A table of Grüneisen parameter, Poisson's ratio, heat capacity at 300 K and shear modulus for crystals that contain gold

For 7 crystals that contain gold, the following table gives the Grüneisen parameter, Poisson's ratio, heat capacity at 300 K and shear modulus as calculated with PET-OMAD-S in UPET.

| crystal | structure | Grüneisen parameter at 300 K | Poisson's ratio | isobaric heat capacity at 300 K (J/(K·mol of atoms)) | shear modulus (GPa) |
|---|---|---|---|---|---|
| Ta3Au | Pm-3n | 2.019 | 0.344 | 24.65 | 67.9 |
| Ta3Au | Fm-3m | 2.225 | 0.398 | 24.65 | 43.9 |
| LiAu3 | Cu3Au type | 2.229 | 0.344 | 24.27 | 41.6 |
| Mg2AuRh | P4/mmm | 2.043 | 0.354 | 23.69 | 35.0 |
| Au3Pt | Cu3Au type | 2.945 | 0.429 | 25.24 | 27.7 |
| Au2Bi | cubic Laves | 3.529 | 0.402 | 26.14 | 25.2 |
| AlGaAu | half-Heusler | 1.791 | 0.403 | 24.10 | 19.6 |

Looking down the shear modulus column, the largest value belongs to Ta3Au (Pm-3n) (67.9 GPa) and the smallest to AlGaAu (19.6 GPa). As a rule of thumb, the Poisson's ratio tends to be lower where the shear modulus is higher. There are exceptions. Not all crystals follow this pattern. The shear modulus is higher for Ta3Au (Fm-3m) (43.9 GPa) than for LiAu3 (41.6 GPa), whereas the Poisson's ratio of Ta3Au (Fm-3m) (0.398) is higher than that of LiAu3 (0.344).